Work function and surface energy in films that contain scandium, calculated values

The work function and surface energy shown for these 9 films that contain scandium come from PBE calculations run in VASP 6.6.1.

```
crystal          crystal structure    film  work function (eV)  surface energy (J/m²)
Ba2ScAsC(11-20)              P-6m2   8.3 Å                2.65                  0.169
ScGaN2(10-10)                 R-3m   4.5 Å                3.04                  2.011
Y2Sc2InN5(100)                C2/m  19.2 Å                3.14                  2.603
ScNbSi2(100)                Pmn2_1   7.4 Å                3.85                  1.776
ScHfCo2(110)               Heusler   8.9 Å                3.98                  1.717
ScRu(110)                CsCl type   9.1 Å                3.99                  1.857
ScAg2(110)                  I4/mmm  12.6 Å                4.04                  1.063
ScTaFeCo(110)                 P4mm   6.5 Å                4.12                  1.986
ScVSi2(100)                 Pmn2_1   3.6 Å                4.16                  1.688
```

At 4.16 eV, the work function of ScVSi2(100) is the largest in the table. That of Ba2ScAsC(11-20), at 2.65 eV, is the smallest. No clear link between the surface energy and the work function appears in these data.